Maximum zone-centre phonon frequency without LO shift, basal-plane lattice thermal conductivity at 300 K and minimum optical phonon frequency, calculated with PET-OMAD-S in UPET 0.3.1, for 10 crystals that contain magnesium. Values are below.

| crystal | structure | max. phonon at Γ, no LO shift (cm⁻¹) | basal-plane lattice thermal conductivity at 300 K (W/(m K)) | min. optical phonon at Γ (cm⁻¹) |
|---|---|---|---|---|
| Mg2ZnCd2Te5 | R3m | 272.20 | 4.6 | 19.0 |
| MgHgTe2 | P3m1 | 240.21 | 1.3 | 20.9 |
| MgCd2Te3 | P3m1 | 251.07 | 5.2 | 25.0 |
| Mg2Zn2CdTe5 | I-4m2 | 289.28 | 6.9 | 33.2 |
| MgCd2S3 | P3m1 | 351.40 | 10.6 | 37.5 |
| MgAg2SnS4 | I-42m | 336.87 | 1.6 | 46.9 |
| Mg2CdS3 | I-4m2 | 363.42 | 9.9 | 66.2 |
| Ca2MgTe3 | P-3m1 | 250.24 | 4.1 | 67.1 |
| MgZnO2 | P3m1 | 529.77 | 41.9 | 122.4 |
| Mg3ZnSn2O8 | R-3m | 687.02 | 16.1 | 144.1 |

Crystals with a higher basal-plane lattice thermal conductivity at 300 K mostly have a higher maximum zone-centre phonon frequency without LO shift too. Not without exceptions. Compare MgCd2Te3 and MgAg2SnS4. MgCd2Te3 has the higher basal-plane lattice thermal conductivity at 300 K, 5.2 W/(m K) against 1.6 W/(m K). But its maximum zone-centre phonon frequency without LO shift is lower, 251.07 cm⁻¹ against 336.87 cm⁻¹. Split the table. The 5 crystals that contain tellurium have a mean maximum zone-centre phonon frequency without LO shift of 260.60 cm⁻¹. The remaining ones have 453.70 cm⁻¹. For maximum zone-centre phonon frequency without LO shift, Mg3ZnSn2O8 is at the top with 687.02 cm⁻¹ and MgHgTe2 at the bottom with 240.21 cm⁻¹. These calculations do not show whether all of these crystals can be made. Some exist only on paper.